Calculated substitution energy and distance to the site's neighbours of point defects in crystals that contain carbon

All entries are calculated values: the substitution energy and distance to the site's neighbours of 8 point defects in crystals that contain carbon, computed with PET-OMAD-S+D3(BJ) using UPET.

```
crystal   crystal structure                                                              defect  substitution energy (eV)  mean distance to neighbours (Å)
Si7Ge2C3                 Cm                                          Bi-doped, cell of 36 atoms                     1.886                             2.58
Ti4GeC3               P-43m                                           P-doped, cell of 32 atoms                    -2.438                             2.32
GeC                    P3m1                                           B-doped, cell of 30 atoms                     0.856                             1.73
Si7Ge6C                  R3                                          Ga-doped, cell of 28 atoms                     0.240                             2.38
Si5SnC6                  R3                                           N-doped, cell of 24 atoms                    -1.022                             1.97
GeSiC2                P-6m2                                           N-doped, cell of 36 atoms                    -1.293                             1.80
C                         –                                   As-doped, sheet, cell of 54 atoms                     4.134                             1.89
SiC                  Cmc2_1  P-doped, +2% biaxial strain in the (11-20) plane, cell of 32 atoms                     1.159                             2.14
```

Within this set, the substitution energy gives no useful indication of the distance to the site's neighbours. With 4.134 eV, As-doped C has the highest substitution energy of all entries, whereas the substitution energy of P-doped Ti4GeC3, -2.438 eV, is the lowest. The defects are neutral, and their energies refer to atoms exchanged with the pure elements.